Calculations with PBEsol in VASP were performed for 8 crystals of space group P6/mmm, and the resulting minimum optical phonon frequency and elastic constant C12 are collected in the table below.

```
crystal,min. optical phonon at Γ (cm⁻¹),C12 (GPa)
Li2Ag,-75.44,26.27
CaCu5,104.25,72.43
YCu5,52.19,89.96
In2Ni3Sn,84.79,112.64
TiCu2,84.60,119.57
AuC6,-56.89,120.56
ThNi2,97.87,164.90
VGa2,78.75,165.68
```

The values of the elastic constant C12 and of the minimum optical phonon frequency show no evident relation to each other in this table. In the table of phonon frequencies, imaginary frequencies are listed as negative numbers. Where they are present, the structure is taken to be unstable in the given form.